The table below gives the band gap and mean nearest-neighbour distance of 13 films that contain zinc, as calculated with PBEsol in Quantum ESPRESSO.

```
crystal          crystal structure    film  band gap (eV)  mean nearest-neighbour distance (Å)
CaZnF4(010)                   Cmmm  10.6 Å            4.3                               2.0696
TiZnO3(10-11)                  R-3   8.4 Å            2.8                               1.8558
ScZnAlO4(11-20)                R3m   4.9 Å            2.5                               1.8488
MgZn2Se3(010)                 Imm2   6.1 Å            2.1                               2.4147
Zn2SeS(10-10)               P6_3mc   6.7 Å            1.7                               2.2773
ZnO(001)                 rock salt   8.5 Å            0.8                               2.1208
ZnAu(10-10)              NiAs type  13.6 Å            0.0                               2.5795
Zr2ZnPt(110)                  P4mm   9.5 Å            0.0                               2.7192
ZnSnSb2(001)                 P-4m2   9.4 Å            0.0                               2.8458
ZnAl4Ag2Pd(010)               Amm2   7.4 Å            0.0                               2.5832
MgZn2(10-10)              P6_3/mmc  13.4 Å            0.0                               2.6760
Zr4ZnPt(100)                  C2/m  16.3 Å            0.0                               2.8316
ZnCoAsBr(11-20)                R3m   5.3 Å            0.0                               2.3096
```

The mean nearest-neighbour distance is largest for ZnSnSb2(001) (2.8458 Å) and smallest for ScZnAlO4(11-20) (1.8488 Å). Where the band gap is larger, the mean nearest-neighbour distance is mostly smaller. Against this tendency, CaZnF4(010) has a larger band gap than ScZnAlO4(11-20) (4.3 eV against 2.5 eV) and still a larger mean nearest-neighbour distance (2.0696 Å against 1.8488 Å).